Fermi velocity and density of crystals of space group R-3m

This brief covers 12 crystals of space group R-3m. Their Fermi velocity and density were calculated with PBEsol, run in the unnamed code.

| crystal | mean Fermi velocity (×10⁵ m/s) | density (g/cm³) |
|---|---|---|
| HgAsSe2 | 7.6 | 8.08 |
| InAuSe2 | 6.4 | 9.04 |
| Ti2CN | 6.1 | 5.27 |
| ZnHgSe2 | 5.1 | 8.57 |
| In2CO | 5.0 | 7.96 |
| Nb2C | 3.7 | 7.88 |
| InAgS2 | 3.4 | 6.21 |
| Sc2TeSe | 3.4 | 5.60 |
| ZrMoGe2 | 3.1 | 7.69 |
| Ba2N | 2.8 | 4.80 |
| Y | 2.7 | 4.77 |
| V2AlC | 2.5 | 4.91 |

Where the Fermi velocity is higher, the density is mostly higher too. Ti2CN and Nb2C run against this: Ti2CN has the higher Fermi velocity (6.1 ×10⁵ m/s against 3.7 ×10⁵ m/s), yet its density is lower, 5.27 g/cm³ against 7.88 g/cm³. InAuSe2 has the highest density (9.04 g/cm³), while Y has the lowest density (4.77 g/cm³).